### Computed minimum direct gaps for crystals of space group P3m1 that contain selenium

In PySCF, with PBEsol0, the minimum direct gaps were calculated for 7 crystals of space group P3m1 that contain selenium, and the table reports the results. All calculations start from structures previously relaxed with PBEsol. The column of mean atomic mass needs no calculation, since it follows from the formula.

| crystal | minimum direct gap (eV) | mean atomic mass (u) |
|---|---|---|
| Zn2SeS | 3.0 | 60 |
| ZnCdSe2 | 2.0 | 84 |
| Cd2SeS | 2.1 | 84 |
| Zn2HgTe2Se | 0.5 | 111 |
| CdPbSe2 | 2.8 | 119 |
| Sn2PbTe2Se | 0.8 | 130 |
| Pb2SeS | 2.2 | 131 |

The largest minimum direct gap in the table belongs to Zn2SeS (3.0 eV), the smallest to Zn2HgTe2Se (0.5 eV). The mean atomic mass gives no clear indication of the minimum direct gap here.

Although the mean atomic mass of Sn2PbTe2Se (130 u) is close to that of Pb2SeS (131 u), the minimum direct gaps are clearly apart, 0.8 eV and 2.2 eV. Averaged over the 3 crystals that contain sulfur, the minimum direct gap comes to 2.4 eV. For the others the mean is 1.5 eV.